## Calculated minimum direct gap, transverse speed of sound, bulk modulus and c-axis lattice thermal conductivity at 300 K of crystals that contain nitrogen

This data set lists the minimum direct gap, transverse speed of sound, bulk modulus and c-axis lattice thermal conductivity at 300 K of 8 crystals that contain nitrogen. All values were calculated with PBEsol in VASP.

| crystal | structure | minimum direct gap (eV) | transverse speed of sound (km/s) | bulk modulus (GPa) | c-axis lattice thermal conductivity at 300 K (W/(m K)) |
|---|---|---|---|---|---|
| MoN2 | P6_3/mmc | 1.3 | 5.5 | 354.34 | 136.29 |
| GaAl3N4 | P-4m2 | 3.2 | 5.4 | 198.55 | 68.04 |
| ScAl2GaN4 | I-4 | 3.3 | 4.4 | 180.81 | 43.92 |
| AlGa2N3 | P-3m1 | 2.6 | 5.2 | 243.02 | 11.18 |
| Mg3BN3 | P4/mmm | 0.4 | 4.3 | 120.90 | 10.94 |
| Sc2Al3InN6 | P-3m1 | 1.9 | 5.4 | 226.72 | 10.18 |
| LuScInN3 | I4mm | 0.4 | 3.9 | 188.40 | 6.88 |
| Sr2IN | R-3m | 1.8 | 2.4 | 46.69 | 2.09 |

Across the set, transverse speed of sound ranges from 2.4 km/s for Sr2IN to 5.5 km/s for MoN2. In most cases, the entries with a higher transverse speed of sound are also those with a higher bulk modulus.

GaAl3N4 and AlGa2N3 go against this tendency. The transverse speed of sound of GaAl3N4 is higher (5.4 km/s compared with 5.2 km/s), but its bulk modulus, at 198.55 GPa, is lower than the 243.02 GPa of AlGa2N3. Averaged over the 4 entries that contain aluminium, the transverse speed of sound is 5.1 km/s, compared with 4.0 km/s for the rest.